### Computed densities of states near the Fermi level for crystals that contain nitrogen

The values in the table below are the densities of states near the Fermi level of 11 crystals that contain nitrogen, calculated with r2SCAN+rVV10 using VASP 6.6.1. For the structures, I took the ones previously relaxed with rev-vdW-DF2. The mean atomic mass is listed only for reference, since it follows from the formula rather than from the calculations.

| crystal | structure | mean atomic mass (u) | DOS within 0.2 eV of the Fermi level (states/eV per atom) |
|---|---|---|---|
| ScB2N3 | Fmm2 | 18.1 | 0.19 |
| ZnSnN2 | P-6m2 | 53.0 | 0.19 |
| AlBSbN | P3m1 | 43.4 | 0.24 |
| AlPN2 | Pmma | 21.5 | 0.23 |
| HgSiPN | P-6m2 | 68.4 | 0.82 |
| BaRuN2 | R3m | 66.6 | 0.48 |
| RuPbN2 | R3m | 84.1 | 0.54 |
| Ga4N | P-43m | 58.6 | 0.45 |
| AlGa3Sb2N2 | Cm | 63.5 | 0.19 |
| B2SbN | C2/m | 39.3 | 0.07 |
| AlGaSbN | R3m | 58.1 | 0.18 |

The density of states near the Fermi level and the mean atomic mass broadly go together here, so that a higher density of states near the Fermi level usually comes with a higher mean atomic mass. An example that does not follow the pattern is AlPN2, whose density of states near the Fermi level of 0.23 states/eV per atom exceeds the 0.18 states/eV per atom of AlGaSbN, while the mean atomic mass of AlPN2 (21.5 u) is lower than that of AlGaSbN (58.1 u). The same happens with AlBSbN and AlGa3Sb2N2. At 0.24 states/eV per atom, AlBSbN has a higher density of states near the Fermi level than AlGa3Sb2N2 (0.19 states/eV per atom), but its mean atomic mass (43.4 u) is still lower than that of AlGa3Sb2N2 (63.5 u). The density of states near the Fermi level ranges from 0.07 states/eV per atom for B2SbN up to 0.82 states/eV per atom for HgSiPN.